## Volume per atom and Poisson's ratio for a set of crystals of four elements

The values in the table below are the volume per atom and Poisson's ratio of 10 crystals of four elements, calculated with PET-OMat-S+D3(BJ) using UPET 0.3.1. The mean atomic mass is listed only for reference, since it follows from the formula rather than from the calculations.

| crystal | volume per atom (Å³) | Poisson's ratio | mean atomic mass (u) |
|---|---|---|---|
| Cd8TeSe6S (F-43m) | 29.0 | 0.370 | 95.80 |
| In2BiSbTe6 (Cm) | 31.1 | 0.367 | 132.60 |
| CsTlICl (P4mm) | 45.4 | 0.366 | 124.91 |
| LaNbN2Cl2 (R3m) | 18.9 | 0.357 | 55.12 |
| Sb4Te2Se3S (Pm) | 27.6 | 0.285 | 101.12 |
| Sb2TeSeS (Pm) | 27.1 | 0.281 | 96.43 |
| ScBiTeSe2 (R3m) | 26.9 | 0.271 | 107.90 |
| Al2In4Se3S3 (Cm) | 23.7 | 0.265 | 70.53 |
| ZnCdAs2S6 (C2) | 21.7 | 0.265 | 52.00 |
| ZrTiCo2As2 (P-4m2) | 15.1 | 0.257 | 67.80 |

The highest Poisson's ratio belongs to Cd8TeSe6S and the lowest Poisson's ratio belongs to ZrTiCo2As2, with values of 0.370 and 0.257. The Poisson's ratio follows the volume per atom fairly well, in the sense that crystals whose volume per atom is larger mostly have a higher Poisson's ratio too. Not every pair fits, though. ScBiTeSe2 has a volume per atom of 26.9 Å³ and LaNbN2Cl2 one of 18.9 Å³, so ScBiTeSe2 is the one with the larger volume per atom, and still its Poisson's ratio of 0.271 is lower than the 0.357 of LaNbN2Cl2.